The table below lists the heat capacity at 300 K, longitudinal speed of sound and Young's modulus of 15 crystals that contain scandium, calculated with PBEsol in VASP 6.6.1.

| crystal | isobaric heat capacity at 300 K (J/(K·mol of atoms)) | longitudinal speed of sound (km/s) | Young's modulus (GPa) |
|---|---|---|---|
| Sc2ZrB6 (R-3m) | 16.23 | 10.57 | 493.7 |
| ScHfN2 (P4/mmm) | 19.27 | 7.40 | 458.2 |
| ScB2C2 (P4/mbm) | 14.29 | 10.20 | 294.6 |
| ScRh3B (Pm-3m) | 21.86 | 6.37 | 280.9 |
| ScIn2N3 (P-3m1) | 20.82 | 6.82 | 276.4 |
| Sc3InC (Pm-3m) | 22.05 | 6.84 | 206.2 |
| ScN (P6_3/mmc) | 18.67 | 8.46 | 186.3 |
| Sc2Al5Rh (I4/mmm) | 23.18 | 7.06 | 180.4 |
| Y3ScNi4Bi4 (P-43m) | 24.32 | 4.30 | 139.6 |
| Sc3InB (Pm-3m) | 22.97 | 6.05 | 139.1 |
| ScAg4 (I4/m) | 24.98 | 4.31 | 116.9 |
| Sc3Ag2Ir (P-3m1) | 24.84 | 4.52 | 103.6 |
| ScCd (CsCl type) | 25.09 | 4.50 | 94.5 |
| LiSc3Pd4 (Im-3m) | 24.47 | 4.59 | 80.5 |
| CaScGeH (P-6m2) | 20.81 | 5.18 | 69.0 |

Where a crystal has a higher Young's modulus than another, its longitudinal speed of sound is in most cases higher as well. Exceptions exist, such as Y3ScNi4Bi4 compared with CaScGeH. The Young's modulus of Y3ScNi4Bi4 (139.6 GPa) is higher than that of CaScGeH (69.0 GPa), but its longitudinal speed of sound (4.30 km/s) is lower than 5.18 km/s.

Likewise, for ScRh3B and ScN the Young's modulus is higher for ScRh3B (280.9 GPa against 186.3 GPa), while the longitudinal speed of sound of ScRh3B is lower (6.37 km/s against 8.46 km/s). The highest Young's modulus in the table is found for Sc2ZrB6 (493.7 GPa), and the lowest Young's modulus for CaScGeH (69.0 GPa). Averaged over the 4 crystals that contain boron, the Young's modulus comes to 302.1 GPa, while the other crystals give a mean of 173.8 GPa.